Table: band gap, mean nearest-neighbour distance and density of crystals that contain oxygen

Using Quantum ESPRESSO at the PBEsol level, we calculated the band gap, mean nearest-neighbour distance and density of 6 crystals that contain oxygen. The values are listed below. No calculation was needed for the mean atomic mass, which is obtained from the formula.

```json
[
  {"crystal": "Zr2NO (R-3m)", "band gap (eV)": 0.000, "mean nearest-neighbour distance (Å)": 2.2514, "mean atomic mass (u)": 53.11, "density (g/cm³)": 7.463},
  {"crystal": "YZr4O10 (I4/m)", "band gap (eV)": 0.000, "mean nearest-neighbour distance (Å)": 2.1933, "mean atomic mass (u)": 40.92, "density (g/cm³)": 6.069},
  {"crystal": "Ca2ScTaO6 (Fm-3m)", "band gap (eV)": 3.155, "mean nearest-neighbour distance (Å)": 2.1408, "mean atomic mass (u)": 40.21, "density (g/cm³)": 5.245},
  {"crystal": "ZnFeO2 (P-6m2)", "band gap (eV)": 0.000, "mean nearest-neighbour distance (Å)": 1.9775, "mean atomic mass (u)": 38.31, "density (g/cm³)": 5.609},
  {"crystal": "Li3SbO4 (P-43n)", "band gap (eV)": 2.352, "mean nearest-neighbour distance (Å)": 1.9554, "mean atomic mass (u)": 25.82, "density (g/cm³)": 3.910},
  {"crystal": "ScAlCO (R-3m)", "band gap (eV)": 0.343, "mean nearest-neighbour distance (Å)": 1.9884, "mean atomic mass (u)": 24.99, "density (g/cm³)": 3.612}
]
```

There is a general tendency for the band gap to fall as the density rises: a higher density mostly goes with a smaller band gap. The trend does not hold everywhere. Compare Ca2ScTaO6 and ScAlCO, with a density of 5.245 g/cm³ and 3.612 g/cm³ respectively. Although Ca2ScTaO6 has the higher density, its band gap of 3.155 eV is larger than the 0.343 eV found for ScAlCO.

Calculations with PBEsol usually give band gaps that are smaller than the measured values.